# The band gap and density of crystals that contain magnesium

Using VASP at the PBE level, the band gap and density were worked out for 10 crystals that contain magnesium, as the table shows. The column of mean atomic masses derived from the formulas, not from the calculations.

| crystal | band gap (eV) | density (g/cm³) | mean atomic mass (u) |
|---|---|---|---|
| MgSnPb4Se2S4 (Pm) | 0.186 | 6.621 | 104.83 |
| Mg2ZnCdSn4O12 (Pm) | 1.370 | 6.306 | 44.66 |
| MgZn5Hg2Te8 (P3m1) | 0.290 | 5.766 | 110.82 |
| MgZn2 (C2/c) | 0.000 | 5.050 | 51.69 |
| MgAl2SnO6 (R32) | 1.520 | 4.939 | 29.30 |
| MgZn3O4 (Pc) | 1.173 | 4.788 | 35.56 |
| MgTiO3 (Pnma) | 2.406 | 3.955 | 24.03 |
| Mg8Te3Se4S (P3m1) | 1.534 | 3.308 | 57.82 |
| CaMg4PbS6O24 (P-3) | 4.901 | 3.185 | 25.58 |
| CaMg7Si4 (P-43m) | 0.330 | 1.980 | 26.88 |

The density ranged from 1.980 g/cm³ for CaMg7Si4 to 6.621 g/cm³ for MgSnPb4Se2S4. Where the mean atomic mass was higher, the density was usually higher too. Not every pair followed this tendency. Mg8Te3Se4S had the higher mean atomic mass (57.82 u against 29.30 u for MgAl2SnO6), yet its density was lower: 3.308 g/cm³ against 4.939 g/cm³. Although the atoms of Mg8Te3Se4S were heavier, it was the less dense of the two. They occupied 29.0 Å³ each, compared with 9.8 Å³ in MgAl2SnO6, and density is mean atomic mass over volume per atom. The mean density was 5.955 g/cm³ for the 3 crystals that contain tin and 4.005 g/cm³ for the remainder.

Band gaps calculated with PBE are usually smaller than measured ones.